### Band gaps in crystals of space group C222 that contain germanium, computed values

Calculated values only: band gaps of 8 crystals of space group C222 that contain germanium, obtained with VASP at the LDA level. Relaxation of the structures was done separately, with PBE, before the runs listed here. Mean atomic masses come from the formulas, not from the calculations.

```
crystal     band gap (eV)  mean atomic mass (u)
Ta2NbGe6            0.000                    99
Ge2Se6C             0.000                    70
V2WGe6              0.000                    80
Ta3Si4Ge2           0.000                    89
Sc4GeSnTe8          0.211                    99
ZrHfGe2O8           2.706                    45
ZrGe2O6             3.739                    37
Si2GeO6             4.320                    25
```

The 3 crystals that contain oxygen have a mean band gap of 3.588 eV. The others average 0.042 eV. A larger band gap tends to come with a lower mean atomic mass in this set. Compare Sc4GeSnTe8 with Ge2Se6C. The band gap of Sc4GeSnTe8 is 0.211 eV, that of Ge2Se6C 0.000 eV, and yet the mean atomic mass of Sc4GeSnTe8 (99 u) is higher than that of Ge2Se6C (70 u).